### Crystals of space group P2_13: densities of states near the Fermi level

For 8 crystals of space group P2_13, the densities of states near the Fermi level were computed with PBE, using SIESTA. The results are given in the table. All structures used here were first relaxed with PBEsol. Unlike the other columns, the mean atomic mass follows from the chemical formula and needs no calculation.

```
crystal	mean atomic mass (u)	DOS within 0.2 eV of the Fermi level (states/eV per atom)
MnPb	131	0.93
PtSi	112	0.23
BeAu	103	0.26
MoGe	84	0.72
MnGe	64	0.46
MnGa	62	0.92
NiSi	43	0.33
MnSi	42	0.61
```

The density of states near the Fermi level ranges from 0.23 states/eV per atom for PtSi to 0.93 states/eV per atom for MnPb. Knowing the mean atomic mass of a crystal in this table tells you little about its density of states near the Fermi level. The mean density of states near the Fermi level is 0.73 states/eV per atom for the 4 crystals that contain manganese and 0.39 states/eV per atom for all others.